Computed net spin moments per atom of crystals that contain vanadium

The table lists net spin moments per atom for 9 crystals that contain vanadium, calculated at the LDA level with VASP. The underlying crystal structures were obtained by relaxation with PBE. Unlike the other columns, the mean atomic mass is fixed by the formula alone.

| crystal | net moment per atom (μB) | mean atomic mass (u) |
|---|---|---|
| V2ZnO4 (I4_1/amd) | 0.0 | 33 |
| V3Ga (Pm-3n) | 0.0 | 56 |
| VO2 (Pnma) | 0.0 | 28 |
| V3Zn8Pd (P4/mmm) | 0.1 | 65 |
| TiVO4 (Cm) | 0.2 | 27 |
| TaVO4 (Cmmm) | 0.3 | 49 |
| TiV2RuO6 (R3) | 0.4 | 35 |
| VCo2Pb (Heusler) | 0.7 | 94 |
| V2Mn2O7 (C2/m) | 0.9 | 29 |

Sorting by net spin moment per atom reveals no consistent pattern in the mean atomic mass.